**Crystals that contain niobium, volume per atom, bulk modulus and band gap**

The table lists volume per atom, bulk modulus and band gap for 7 crystals that contain niobium, all calculated with PBE+D3(BJ)-ATM in the unnamed plane-wave code.

| crystal | volume per atom (Å³) | bulk modulus (GPa) | band gap (eV) |
|---|---|---|---|
| NaNbO3 (R-3) | 12.9 | 84 | 4.1 |
| NaNbO3 (R3c) | 12.1 | 113 | 2.9 |
| NaNbO3 (cubic perovskite) | 12.4 | 188 | 1.7 |
| NbN (WC type) | 10.7 | 329 | 0.0 |
| NbAs (WC type) | 17.2 | 172 | 0.0 |
| NbP (I4_1md) | 15.6 | 200 | 0.0 |
| NbAs (I4_1md) | 17.2 | 175 | 0.0 |

The highest bulk modulus in the table is that of NbN (329 GPa), the lowest that of NaNbO3 (R-3) (84 GPa). In crystals whose band gap is larger, the bulk modulus is mostly lower. NaNbO3 (cubic perovskite) goes against this: its band gap is larger than that of NbAs (WC type) (1.7 eV against 0.0 eV), yet its bulk modulus of 188 GPa is higher than the 172 GPa of NbAs (WC type). Averaged over the 3 crystals that contain oxygen, the bulk modulus is 128 GPa. The remaining crystals average 219 GPa.